**Crystals of the NiAs type that contain nitrogen: mean nearest-neighbour distance and lattice parameter c**

Calculated mean nearest-neighbour distance and lattice parameter c of 6 crystals of the NiAs type that contain nitrogen. Method SCAN, program VASP. Unlike the other columns, mean atomic mass follows directly from the formula.

```
crystal  mean atomic mass (u)  mean nearest-neighbour distance (Å)   c (Å)
ZrN                        53                                 2.29  5.4800
NbN                        53                                 2.21  5.5726
HfN                        96                                 2.25  5.3898
TiN                        31                                 2.12  5.1021
AlN                        20                                 2.03  4.8294
GaN                        42                                 2.13  5.0300
```

Crystals with a larger mean nearest-neighbour distance mostly have a larger lattice parameter c. An exception is ZrN: its mean nearest-neighbour distance is larger than that of NbN (2.29 Å against 2.21 Å), yet its lattice parameter c is smaller (5.4800 Å against 5.5726 Å). NbN tops the table in lattice parameter c with 5.5726 Å, and AlN comes last with 4.8294 Å.